**Crystals of space group I-42d that contain arsenic: mean nearest-neighbour distance, density and lattice parameter c**

Below are 6 crystals of space group I-42d that contain arsenic with their mean nearest-neighbour distance, density and lattice parameter c. The values come from optB88-vdW calculations in CP2K. The mean atomic mass is not a calculated result. It follows from the formula.

```
crystal  mean nearest-neighbour distance (Å)  density (g/cm³)  c (Å)  mean atomic mass (u)
GaAlAs2                                 2.49             4.30  11.52                  61.6
AgAsN2                                  1.98             6.51   8.12                  52.7
CdGeAs2                                 2.55             5.19  11.55                  83.7
CdPbAs2                                 2.72             6.20  12.62                 117.4
CdSiAs2                                 2.48             4.80  11.11                  72.6
ZnSnAs2                                 2.55             5.18  12.02                  83.5
```

There is a general tendency for the mean nearest-neighbour distance to increase with the lattice parameter c. The largest lattice parameter c belongs to CdPbAs2 (12.62 Å) and the smallest to AgAsN2 (8.12 Å).